For 9 crystals that contain phosphorus, the table gives the volume per atom and density as calculated with PBEsol. The calculations were run in VASP 6.6.1.

| crystal | structure | volume per atom (Å³) | density (g/cm³) |
|---|---|---|---|
| Mn6Ga2Fe6AsP | I-42m | 11.411 | 8.28 |
| Sc2Ru2AsP | P-6 | 15.251 | 7.22 |
| CuPTe2 | P-4m2 | 24.687 | 5.88 |
| AsP | R3m | 18.362 | 4.79 |
| Al2Ga3InAs4P2 | Pm | 22.738 | 4.50 |
| Ge3Sn3P8 | P-6 | 25.643 | 3.80 |
| Al5As4P | I-4m2 | 22.408 | 3.45 |
| Al3InAsP3 | Amm2 | 22.193 | 3.40 |
| KNiPS4 | P4_2/mnm | 26.069 | 2.34 |

The lowest density belongs to KNiPS4, at 2.34 g/cm³. The highest belongs to Mn6Ga2Fe6AsP, at 8.28 g/cm³. The density and the volume per atom mostly move in opposite directions here: when the density is higher, the volume per atom tends to be smaller. This does not hold for CuPTe2 and Al3InAsP3. Although CuPTe2 has a higher density, 5.88 g/cm³ against 3.40 g/cm³, its volume per atom of 24.687 Å³ is larger than the 22.193 Å³ of Al3InAsP3. The heavier atoms of CuPTe2 account for its higher density. They average 87.43 u, against 45.45 u for Al3InAsP3, which more than makes up for the larger volume per atom of CuPTe2.